### Results for sheets that contain sulfur: electron affinity, layer spacing and mean nearest-neighbour distance

We computed the electron affinity, layer spacing and mean nearest-neighbour distance of 9 sheets that contain sulfur at the rev-vdW-DF2 level in Quantum ESPRESSO 7.5, and the table gathers the values.

<table>
<tr><th>crystal</th><th>form</th><th>electron affinity (eV)</th><th>layer spacing (Å)</th><th>mean nearest-neighbour distance (Å)</th></tr>
<tr><td>ZrSnS4</td><td>2 layers</td><td>6.50</td><td>5.88</td><td>2.5648</td></tr>
<tr><td>TiS2</td><td>4 layers</td><td>6.36</td><td>6.07</td><td>2.4409</td></tr>
<tr><td>ZrS2</td><td>2 layers</td><td>5.54</td><td>5.83</td><td>2.5671</td></tr>
<tr><td>ZrHf4S10</td><td>2 layers</td><td>5.42</td><td>5.85</td><td>2.5463</td></tr>
<tr><td>PtSnS4</td><td>2 layers</td><td>5.24</td><td>5.59</td><td>2.4363</td></tr>
<tr><td>PdS2</td><td>3 layers</td><td>4.81</td><td>3.75</td><td>2.1895</td></tr>
<tr><td>MoS2</td><td>4 layers</td><td>4.58</td><td>6.19</td><td>2.4094</td></tr>
<tr><td>WS2</td><td>4 layers</td><td>4.27</td><td>6.23</td><td>2.4169</td></tr>
<tr><td>GaS</td><td>2 layers</td><td>4.13</td><td>7.76</td><td>2.3489</td></tr>
</table>

As a rule, though not a strict one, the electron affinity increases along with the mean nearest-neighbour distance. One exception is given by WS2 and PdS2: the mean nearest-neighbour distance is larger for WS2 (2.4169 Å) than for PdS2 (2.1895 Å), while the electron affinity is smaller for WS2 (4.27 eV) than for PdS2 (4.81 eV). At the top end of the electron affinity values sits ZrSnS4 with 6.50 eV. At the bottom end is GaS with 4.13 eV. The 3 crystals that contain zirconium have a mean electron affinity of 5.82 eV, compared with 4.90 eV for the rest.